The band gaps of 6 crystals of space group Pmm2 that contain oxygen were calculated with PBEsol0 in VASP, and the results are collected in the following table. The crystal structures used here had been relaxed beforehand with another method, PBEsol. Note that the column for the mean atomic mass comes from the formula alone and not from the calculations.

| crystal | mean atomic mass (u) | band gap (eV) |
|---|---|---|
| ZrTiPb2O6 | 64.9 | 4.04 |
| BaSrHfTiO6 | 54.7 | 4.80 |
| BaTi2PbO6 | 53.6 | 3.94 |
| BaSrZr2O6 | 50.3 | 5.50 |
| SrTi2PbO6 | 48.7 | 4.01 |
| CaTi2PbO6 | 43.9 | 4.52 |

In this set of crystals, knowing the mean atomic mass tells us little about the band gap.